Results for crystals that contain lithium: elastic constant C11 and elastic constant C13

Using PBEsol in the unnamed plane-wave code, we calculate the elastic constant C11 and elastic constant C13 for each of 11 crystals that contain lithium. The table shows the values.

| crystal | structure | C11 (GPa) | C13 (GPa) |
|---|---|---|---|
| Li3BiSe3 | R3c | 46.2 | 11 |
| Na2LiCuTe2 | P-6m2 | 84.6 | 14 |
| Li4MgHg2Ge | R3m | 81.2 | 16 |
| Li4Ag2PbBi | R3m | 87.8 | 20 |
| LiGaTe2 | I-42d | 40.8 | 26 |
| Li5MoAs2N | P4/mmm | 120.3 | 28 |
| LiBiO2 | R-3m | 148.8 | 39 |
| LiYO2 | P6_3/mmc | 190.8 | 48 |
| LiTaO3 | R-3c | 293.4 | 104 |
| LiPt5 | P6/mmm | 260.1 | 134 |
| LiAu8 | I4/mmm | 198.0 | 143 |

LiTaO3 has the highest elastic constant C11 in the table, 293.4 GPa, and LiGaTe2 has the lowest elastic constant C11, 40.8 GPa. Crystals with a higher elastic constant C11 mostly have a higher elastic constant C13 as well. Na2LiCuTe2 and LiGaTe2 go against this tendency: Na2LiCuTe2 has the higher elastic constant C11 (84.6 GPa against 40.8 GPa), yet its elastic constant C13 is lower, 14 GPa against 26 GPa. The comparison of LiTaO3 with LiAu8 gives a further exception. Although LiTaO3 has the higher elastic constant C11, with 293.4 GPa against 198.0 GPa, its elastic constant C13 (104 GPa) is lower than the value for LiAu8 (143 GPa). The mean elastic constant C11 comes to 211.0 GPa for the 3 crystals that contain oxygen and to 114.9 GPa for the others.